The table lists the Fermi velocities of 7 crystals of space group P4/mmm, calculated with PBE in FLEUR. The column for mean atomic mass comes from the formula, not from the calculations.

```json
[
  {"crystal": "Ti2AlRh", "mean Fermi velocity (×10⁵ m/s)": 2.833, "mean atomic mass (u)": 56},
  {"crystal": "Ti2CN", "mean Fermi velocity (×10⁵ m/s)": 5.928, "mean atomic mass (u)": 30},
  {"crystal": "ZrTaC2", "mean Fermi velocity (×10⁵ m/s)": 7.395, "mean atomic mass (u)": 74},
  {"crystal": "Zr2CN", "mean Fermi velocity (×10⁵ m/s)": 7.978, "mean atomic mass (u)": 52},
  {"crystal": "TaNbN2", "mean Fermi velocity (×10⁵ m/s)": 8.208, "mean atomic mass (u)": 75},
  {"crystal": "Hf2CN", "mean Fermi velocity (×10⁵ m/s)": 8.949, "mean atomic mass (u)": 96},
  {"crystal": "LiBi", "mean Fermi velocity (×10⁵ m/s)": 13.276, "mean atomic mass (u)": 108}
]
```

LiBi has the highest Fermi velocity in the table, 13.276 ×10⁵ m/s, and Ti2AlRh has the lowest Fermi velocity, 2.833 ×10⁵ m/s. Crystals with a higher mean atomic mass mostly have a higher Fermi velocity as well. Ti2AlRh and Ti2CN run counter to this tendency. The mean atomic mass of Ti2AlRh (56 u) exceeds that of Ti2CN (30 u), whereas the Fermi velocity of Ti2AlRh (2.833 ×10⁵ m/s) is lower than that of Ti2CN (5.928 ×10⁵ m/s). The Fermi velocity increases at every step of the series Ti2CN 5.928 ×10⁵ m/s, Zr2CN 7.978 ×10⁵ m/s, Hf2CN 8.949 ×10⁵ m/s, where only one element changes down a group.